Overview of maximum zone-centre phonon frequency without LO shift and density in crystals of space group Pmmn

The values below are maximum zone-centre phonon frequency without LO shift and density of 6 crystals of space group Pmmn, computed with PBE as implemented in GPAW.

| crystal | max. phonon at Γ, no LO shift (cm⁻¹) | density (g/cm³) |
|---|---|---|
| AgSn | 119 | 8.350 |
| Pb2SeS | 178 | 7.662 |
| SnPbTeS | 161 | 6.787 |
| AlAg | 278 | 6.646 |
| NiSi | 402 | 6.138 |
| AlCu | 332 | 5.457 |

Of all entries, AgSn has the highest density, 8.350 g/cm³, and AlCu the lowest, 5.457 g/cm³. The maximum zone-centre phonon frequency without LO shift generally runs against the density: a higher density mostly comes with a lower maximum zone-centre phonon frequency without LO shift. Compare Pb2SeS and SnPbTeS: the density is 7.662 g/cm³ for Pb2SeS and 6.787 g/cm³ for SnPbTeS, yet the maximum zone-centre phonon frequency without LO shift of Pb2SeS, 178 cm⁻¹, is higher than that of SnPbTeS, 161 cm⁻¹.